### Maximum zone-centre phonon frequency without LO shift, static permittivity and lattice parameter c of crystals of space group Pmmm

The table lists maximum zone-centre phonon frequency without LO shift, static permittivity and lattice parameter c for 8 crystals of space group Pmmm, calculated with PBEsol in VASP.

| crystal | max. phonon at Γ, no LO shift (cm⁻¹) | static relative permittivity | c (Å) |
|---|---|---|---|
| HfSi2GeO8 | 928.50 | 41.1 | 6.36 |
| Si3SnO8 | 938.97 | 15.8 | 6.21 |
| Mg2ZnO3 | 604.47 | 13.8 | 8.98 |
| Mg3ZnO4 | 564.94 | 12.7 | 5.97 |
| Mg3ZnF8 | 515.45 | 5.9 | 6.59 |
| SiGeO4 | 892.74 | 12.9 | 6.11 |
| KMgHBr2 | 1339.82 | 9.4 | 7.59 |
| RbMgHBr2 | 1266.19 | 8.8 | 7.73 |

No clear connection between static permittivity and lattice parameter c is apparent here. Of the crystals listed, HfSi2GeO8 has the highest static permittivity and Mg3ZnF8 the lowest. Of the crystals listed, 3 contain silicon. Their mean static permittivity is 23.3, against 10.1 for the others.